I ran PBE calculations in FLEUR for 8 crystals of space group Fm-3m. The table gives their effective electron mass and band gap. The crystal structures had been relaxed beforehand with PBEsol, a different method from the one used here. The mean atomic mass is not a result of the calculations. It follows from the formula.

| crystal | electron mass (mₑ) | mean atomic mass (u) | band gap (eV) |
|---|---|---|---|
| La2ScAlO6 | 0.633 | 44.58 | 3.263 |
| SrTi2PbO6 | 0.612 | 48.65 | 1.978 |
| KLaTi2O6 | 0.567 | 36.97 | 1.823 |
| Rb2KScF6 | 0.527 | 36.90 | 6.662 |
| SrHf2PbO6 | 0.373 | 74.78 | 3.172 |
| Li3Bi | 0.348 | 57.45 | 0.381 |
| K2NbBiO6 | 0.253 | 47.61 | 0.510 |
| K3Bi | 0.052 | 81.57 | 0.304 |

Rb2KScF6 has the largest band gap in the table, at 6.662 eV. K3Bi has the smallest, at 0.304 eV. Crystals with a larger effective electron mass mostly have a larger band gap as well. It is a tendency, not a strict rule. Against this, SrTi2PbO6 has a larger effective electron mass than Rb2KScF6 (0.612 mₑ against 0.527 mₑ). Its band gap, 1.978 eV, is smaller than that of Rb2KScF6, 6.662 eV. Split the table by whether the crystals contain bismuth. The 3 that do average 0.398 eV in band gap, the others 3.380 eV.